## Phosphorus-doped crystals that contain nitrogen: calculated gap between filled and empty levels and distance to the site's neighbours

Using VASP at the r2SCAN level, the gap between filled and empty levels and distance to the site's neighbours were computed for 11 phosphorus-doped crystals that contain nitrogen, and the table below reports them.

```
crystal        crystal structure                     defect  gap between filled and empty levels (eV)  mean distance to neighbours (Å)
Al6C3N2                     R-3m  P-doped, cell of 44 atoms                                     0.000                             2.19
Ag3SeNO3                     R3c  P-doped, cell of 32 atoms                                     0.000                             1.57
Ga3InN4                     P3m1  P-doped, cell of 32 atoms                                     0.022                             2.29
Mg3BN3                    P4/mmm  P-doped, cell of 56 atoms                                     0.070                             2.36
Ba3SrH6Se12N2                P-6  P-doped, cell of 24 atoms                                     0.384                             1.62
NaNO2                       Imm2  P-doped, cell of 32 atoms                                     0.643                             1.56
Ga2InN3                       R3  P-doped, cell of 24 atoms                                     1.130                             2.33
BaHfN2                    P4/nmm  P-doped, cell of 32 atoms                                     1.488                             2.42
AlGa5N6                       R3  P-doped, cell of 48 atoms                                     2.393                             2.21
ScAl5N6                     C2/m  P-doped, cell of 36 atoms                                     2.662                             2.27
BN                   zinc blende  P-doped, cell of 54 atoms                                     4.106                             1.77
```

Of the crystals in the table, P-doped BaHfN2 has the largest distance to the site's neighbours, at 2.42 Å, and P-doped NaNO2 the smallest distance to the site's neighbours, at 1.56 Å. Sorting the table by distance to the site's neighbours does not bring the gap between filled and empty levels into any recognisable order. With distance to the site's neighbours values of 2.29 Å and 2.27 Å, P-doped Ga3InN4 and P-doped ScAl5N6 are close in this respect, but their gap between filled and empty levels values of 0.022 eV and 2.662 eV set them clearly apart. If the crystals that contain gallium are taken separately, their 3 values of distance to the site's neighbours average 2.28 Å, whereas the others average 1.97 Å.